**Computed data for crystals of four elements: minimum direct gaps**

The table lists the calculated minimum direct gaps of 7 crystals of four elements, obtained with r2SCAN0 in the unnamed plane-wave code. Before the calculations, each structure was relaxed with PBE+D3(BJ). Mean atomic masses are taken from the formulas, not from the calculations.

| crystal | minimum direct gap (eV) | mean atomic mass (u) |
|---|---|---|
| HfTi2GeO8 (Pmm2) | 4.998 | 39.6 |
| AlB3P2N2 (Pmm2) | 2.745 | 18.7 |
| GaB3P2N2 (Pmm2) | 2.726 | 24.0 |
| InB3P2N2 (Pmm2) | 2.131 | 29.7 |
| TiSn3Se4S4 (P3m1) | 1.944 | 70.7 |
| Hf3TiSe4S4 (P3m1) | 1.798 | 85.6 |
| ScSbTeSe2 (R3m) | 1.339 | 90.5 |

As a tendency, a smaller minimum direct gap is found together with a higher mean atomic mass. Against this tendency, HfTi2GeO8 has a higher mean atomic mass than GaB3P2N2 (39.6 u and 24.0 u) and still a larger minimum direct gap (4.998 eV and 2.726 eV).